## Overview of formation energy and minimum direct gap for crystals that contain mercury

I've put the formation energy and minimum direct gap of 9 crystals that contain mercury into the table below. The figures come from PBEsol calculations run in GPAW 26.7.0. I worked out the mean atomic mass from each formula, so it isn't a product of the calculations.

\begin{tabular}{lrrr}
\hline
crystal & formation energy (eV/atom) & mean atomic mass (u) & minimum direct gap (eV) \\
\hline
HgPb5Te5S (Cm) & -0.2321 & 159 & 0.896 \\
Cd7HgSe8 (Cm) & -0.5193 & 101 & 0.325 \\
Mg2Hg2TeSe3 (Pm) & -0.6608 & 102 & 0.221 \\
Mg3HgTe2S2 (P3m1) & -0.8596 & 74 & 0.533 \\
Mg2HgSe2S (Cmc2\_1) & -0.9147 & 73 & 1.533 \\
Mg2HgS3 (P3m1) & -1.0153 & 58 & 0.706 \\
Mg3HgSeS3 (Pm) & -1.0883 & 56 & 1.357 \\
Cs2HgBr4 (P2\_1) & -1.4128 & 112 & 2.396 \\
TiHgO3 (R-3c) & -1.9500 & 59 & 1.503 \\
\hline
\end{tabular}

Cs2HgBr4 has the largest minimum direct gap in the table, at 2.396 eV, and Mg2Hg2TeSe3 the smallest, at 0.221 eV. If you compare two crystals, the one with the larger minimum direct gap usually has the lower formation energy. There are exceptions, such as HgPb5Te5S compared with Mg2Hg2TeSe3. The minimum direct gap is larger for HgPb5Te5S, at 0.896 eV rather than 0.221 eV, and yet the formation energy is higher, at -0.2321 eV/atom rather than -0.6608 eV/atom. The mean minimum direct gap is 0.550 eV for the 3 crystals that contain tellurium and 1.303 eV for all the others. The minimum direct gap hardly differs between Mg2HgSe2S (1.533 eV) and TiHgO3 (1.503 eV), whereas the formation energy does: -0.9147 eV/atom for Mg2HgSe2S, -1.9500 eV/atom for TiHgO3.